**Crystals of space group P-3m1: volume per atom, elastic constant C13 and formation energy**

This entry gives volume per atom, elastic constant C13 and formation energy for 10 crystals of space group P-3m1. The values come from PET-OMAD-S calculations in UPET 0.3.1.

```
crystal   volume per atom (Å³)  C13 (GPa)  formation energy (eV/atom)
Ge2Pb                     28.6         28                        0.20
Cu3Pt2                    14.8        103                        0.16
HfNb2                     18.7        106                        0.08
CaSn2Sb2                  30.6         26                       -0.28
CaHg2Bi2                  29.5         29                       -0.31
In3Te2S                   26.6         40                       -0.33
Ir3Si2                    14.0        192                       -0.64
Sc3Ge2Cl                  20.2         28                       -1.01
Y3Si2Cl                   23.7         37                       -1.03
ZrTa2N3                   10.9        255                       -1.40
```

The elastic constant C13 mostly runs against the volume per atom. A larger volume per atom tends to mean a lower elastic constant C13. In3Te2S goes against this: its volume per atom is larger than that of Sc3Ge2Cl (26.6 Å³ against 20.2 Å³), yet its elastic constant C13 is higher (40 GPa against 28 GPa). The highest elastic constant C13 is that of ZrTa2N3, at 255 GPa. The lowest elastic constant C13 is that of CaSn2Sb2, at 26 GPa.